### Computed transverse speed of sound, shear modulus and density of crystals that contain sodium

The following values are calculated, not measured: transverse speed of sound, shear modulus and density for 11 crystals that contain sodium, obtained with PET-OMAD-S in UPET.

| crystal | transverse speed of sound (km/s) | shear modulus (GPa) | density (g/cm³) |
|---|---|---|---|
| Na2LiSb (P6_3mc) | 1.45 | 5.9 | 2.8 |
| K3NaH4 (Pm-3m) | 2.81 | 11.7 | 1.5 |
| NaLiHgTe2 (P-4m2) | 1.48 | 11.8 | 5.3 |
| NaCdSb (P4/nmm) | 1.52 | 12.2 | 5.3 |
| Na8Mg3InPb4 (P-6m2) | 1.75 | 13.2 | 4.3 |
| Na8Se3O (Pm-3m) | 2.25 | 13.4 | 2.7 |
| Na3P (P6_3/mmc) | 2.86 | 14.6 | 1.8 |
| NaMgSb (P4/nmm) | 2.10 | 15.3 | 3.5 |
| NaCdP (P6_3mc) | 2.25 | 18.7 | 3.7 |
| NaZnAs (P4/nmm) | 2.24 | 22.6 | 4.5 |
| Na2LiInP2 (P-4m2) | 2.80 | 24.6 | 3.1 |

Crystals with a higher transverse speed of sound tend to have a lower density, although the trend is not strict. This does not hold for NaZnAs and Na2LiSb. Although the transverse speed of sound of NaZnAs is higher (2.24 km/s compared with 1.45 km/s), its density is higher (4.5 g/cm³ compared with 2.8 g/cm³). K3NaH4 and Na2LiInP2 are practically equal in transverse speed of sound (2.81 km/s, 2.80 km/s) yet differ clearly in density (1.5 g/cm³, 3.1 g/cm³).